For 19 crystals of the CsCl type we ran PBEsol+SOC calculations in FLEUR. The table shows the resulting density of states near the Fermi level and Fermi velocity. Structure relaxation was done beforehand, using PBEsol. We list the mean atomic mass for reference. It is obtained from the formula alone.

```
crystal,mean atomic mass (u),DOS within 0.2 eV of the Fermi level (states/eV per atom),mean Fermi velocity (×10⁵ m/s)
NbRu,96.99,1.53,3.414
TaRu,141.01,1.49,3.369
HfCu,121.02,1.45,2.596
YZn,77.14,1.14,2.897
LaZn,102.14,1.01,4.240
ScRu,73.01,0.91,5.154
AlRu,64.03,0.77,5.601
InSn,116.76,0.51,13.010
InGe,93.72,0.49,12.233
InPb,161.01,0.47,12.159
GaIn,92.27,0.44,14.242
ZrRu,96.15,0.31,6.947
MgCu,43.93,0.30,11.614
CuAg,85.71,0.29,12.433
CdCu,87.98,0.26,13.874
TiRu,74.47,0.25,7.341
ZnCu,64.46,0.24,13.460
HfRu,139.78,0.23,7.165
LiAu,101.95,0.22,11.395
```

Among these crystals, NbRu has the highest density of states near the Fermi level (1.53 states/eV per atom) and LiAu the lowest (0.22 states/eV per atom). On the whole, a higher density of states near the Fermi level goes with a lower Fermi velocity in this table. Expect some exceptions. Not every pair follows this. For GaIn the density of states near the Fermi level is 0.44 states/eV per atom and the Fermi velocity is 14.242 ×10⁵ m/s. For LiAu they are 0.22 states/eV per atom and 11.395 ×10⁵ m/s. So the higher density of states near the Fermi level here comes with the higher Fermi velocity. We see the same kind of exception with InSn and HfRu. With 0.51 states/eV per atom, InSn has a higher density of states near the Fermi level than HfRu at 0.23 states/eV per atom, but InSn has a Fermi velocity of 13.010 ×10⁵ m/s, which is higher than the 7.165 ×10⁵ m/s found for HfRu. The series TiRu 0.25 states/eV per atom, ZrRu 0.31 states/eV per atom, HfRu 0.23 states/eV per atom shows that the density of states near the Fermi level does not follow the group in a simple way.